## Results for point defects in crystals that contain germanium: distance to the site's neighbours and change in volume per atom

For 9 point defects in crystals that contain germanium, the distance to the site's neighbours and change in volume per atom given here were obtained from calculations with TPSS, performed in VASP 6.6.1.

| crystal | crystal structure | defect | mean distance to neighbours (Å) | change in volume (%) |
|---|---|---|---|---|
| GeSb2Te2Se2 | R-3m | Br-doped, cell of 28 atoms | 3.31 | 4.3 |
| Si6GeC5 | Pmm2 | 20% B | 2.03 | 3.8 |
| Si5Ge3 | R3m | 20% As | 2.46 | 3.3 |
| W5Si8Ge2 | I4mm | 20% Nb | 2.69 | 1.4 |
| SiGe5Sn2 | P3m1 | 25% Sb | 2.69 | 1.0 |
| Si2GeSnO8 | Immm | Ta-doped, cell of 48 atoms | 2.00 | 0.3 |
| Si8Ge7C | Amm2 | 14.3% As | 2.41 | -0.4 |
| Mg2Ge | antifluorite | P-doped, cell of 24 atoms | 2.80 | -1.3 |
| CsGeI3 | R3m | 16.7% S | 2.36 | -9.6 |

The largest distance to the site's neighbours in the table belongs to Br-doped GeSb2Te2Se2, with 3.31 Å. The smallest distance to the site's neighbours is that of Ta-doped Si2GeSnO8, with 2.00 Å. In the present set, the change in volume per atom offers no clear indication of the distance to the site's neighbours. On average, the distance to the site's neighbours is 2.38 Å for the 6 crystals that contain silicon and 2.82 Å for the others.